This entry lists 14 films with (10-10) faces together with their work function, mean nearest-neighbour distance and surface energy, which I obtained from LDA calculations in VASP.

```
crystal,crystal structure,film,work function (eV),mean nearest-neighbour distance (Å),surface energy (J/m²)
HfTi2CN2(10-10),P-3m1,5.3 Å,4.158,1.95,3.6
TaVC2(10-10),R-3m,5.2 Å,4.550,1.95,3.8
TiO(10-10),P-62m,11.4 Å,3.891,1.99,2.4
ZrMo2N3(10-10),P6_322,4.3 Å,3.521,2.05,2.7
MoN(10-10),NiAs type,5.0 Å,5.282,2.06,1.3
Ag2F(10-10),CdI2 type,7.5 Å,5.172,2.31,0.9
LiCu2Sn(10-10),P6_3/mmc,7.3 Å,5.016,2.43,1.7
Ru(10-10),hcp,4.6 Å,5.203,2.56,3.4
CuPtSn2(10-10),P-3m1,7.0 Å,4.485,2.60,1.1
PtIr(10-10),R-3m,5.5 Å,5.666,2.61,2.7
LiAuSn2(10-10),P-3m1,3.7 Å,4.435,2.62,0.7
CrSb(10-10),NiAs type,10.1 Å,4.957,2.64,1.4
MgAg(10-10),R-3m,6.0 Å,3.954,2.74,1.0
Mg2Sn(10-10),P-62m,14.6 Å,3.758,3.02,0.6
```

Crystals with a higher surface energy mostly have a smaller mean nearest-neighbour distance, though not without exceptions. PtIr(10-10) does not fit this: its surface energy is higher than that of MoN(10-10) (2.7 J/m² against 1.3 J/m²), yet its mean nearest-neighbour distance is larger (2.61 Å against 2.06 Å). CrSb(10-10) and Ag2F(10-10) are another exception: CrSb(10-10) has the higher surface energy (1.4 J/m² against 0.9 J/m²), yet its mean nearest-neighbour distance is larger (2.64 Å against 2.31 Å).